Below are 15 crystals that contain oxygen with their band gaps. The values come from revPBE calculations run in Quantum ESPRESSO 7.5. Relaxation of the structures was done earlier, using PBE. The mean atomic mass is taken from the formula of each crystal. It is not a result of the calculations.

| crystal | mean atomic mass (u) | band gap (eV) |
|---|---|---|
| La3LuO6 (R-3) | 68.8 | 4.1 |
| Mn2CdO4 (Fddd) | 40.9 | 0.9 |
| LaIO (P4/nmm) | 93.9 | 3.3 |
| ZrTiO4 (I-4m2) | 33.8 | 2.2 |
| ScAl2GaO6 (R3) | 26.5 | 4.3 |
| TaSbO5 (I4mm) | 54.7 | 1.8 |
| LaLuO3 (P2_1/m) | 72.4 | 4.1 |
| CoIrBi2O6 (P4mm) | 76.5 | 0.0 |
| MgTi2O5 (Cmcm) | 25.0 | 2.8 |
| Na4RuO4 (I4/m) | 28.6 | 0.2 |
| Sr2ScNbO6 (P4/mmm) | 40.9 | 0.9 |
| KAg2AsO4 (I-42m) | 49.2 | 0.3 |
| MgZnCdO3 (Imm2) | 41.7 | 0.9 |
| MgV4O8 (F-43m) | 27.4 | 0.0 |
| TaNbO5 (I4mm) | 50.6 | 1.4 |

Knowing the band gap of a crystal here says little about its mean atomic mass. The 3 crystals that contain lanthanum have a mean band gap of 3.8 eV. For the others, the mean is 1.3 eV.